**Computed formation energy, density, density of states near the Fermi level and volume per atom for a set of crystals that contain lithium**

The table contains 8 crystals that contain lithium. For each crystal it shows the formation energy, density, density of states near the Fermi level and volume per atom, calculated with r2SCAN in VASP 6.6.1.

```
crystal            formation energy (eV/atom)  density (g/cm³)  DOS within 0.2 eV of the Fermi level (states/eV per atom)  volume per atom (Å³)
LiAuSn (P6_3/mmc)                       -0.45              9.2                                                       0.26                  19.4
Li3MgCd4 (P-4m2)                        -0.25              5.4                                                       0.26                  18.9
Li2CdGe (Heusler)                       -0.25              5.1                                                       0.32                  16.3
LiIn2Ir (Heusler)                       -0.42             10.4                                                       0.35                  17.1
LiHg2Si2 (P4/mbm)                        0.27              7.9                                                       0.36                  19.6
Li5Hg (P-6m2)                           -0.09              3.1                                                       0.42                  20.7
LiMoN2 (R-3m)                           -0.64              5.6                                                       0.51                   9.6
Li3La (P4/mmm)                           0.28              2.4                                                       1.47                  27.8
```

The table shows a tendency for the formation energy to increase with the volume per atom. Some crystals do not fit this tendency. LiAuSn and Li2CdGe do not follow this tendency. LiAuSn has the larger volume per atom (19.4 Å³ against 16.3 Å³), but its formation energy is lower (-0.45 eV/atom against -0.25 eV/atom). The largest volume per atom in the table belongs to Li3La (27.8 Å³), and the smallest to LiMoN2 (9.6 Å³). Compare LiAuSn and LiHg2Si2. Their volumes per atom are close, 19.4 Å³ against 19.6 Å³. Their formation energies are not: -0.45 eV/atom against 0.27 eV/atom.